**Table of volume per atom and density for crystals that contain antimony**

Below are 9 crystals that contain antimony. The volume per atom and density in the table come from PBEsol calculations run in the unnamed code.

| crystal | structure | volume per atom (Å³) | density (g/cm³) |
|---|---|---|---|
| B3SbAsP | P3m1 | 14.258 | 5.0 |
| Sr2NbSbO6 | Pmm2 | 16.659 | 4.8 |
| Ta5Sb2As2 | C2/m | 19.013 | 12.6 |
| Ru3OsSb8 | C2/m | 21.082 | 9.6 |
| In3Ag3BiSb | Pmm2 | 23.476 | 8.8 |
| CdSnSbCl | Pmmn | 26.054 | 6.2 |
| Y4BiSbS4 | P4/mmm | 26.087 | 5.2 |
| AlGa3Sb4 | Pm | 28.663 | 5.2 |
| Al2In3Sb5 | Imm2 | 32.266 | 5.2 |

There is no clear trend between the density and the volume per atom here. Density is mass per atom over volume per atom. In units of u and Å³, the ratio times 1.6605 is the density in g/cm³. The extremes of the volume per atom are Al2In3Sb5 at 32.266 Å³ and B3SbAsP at 14.258 Å³.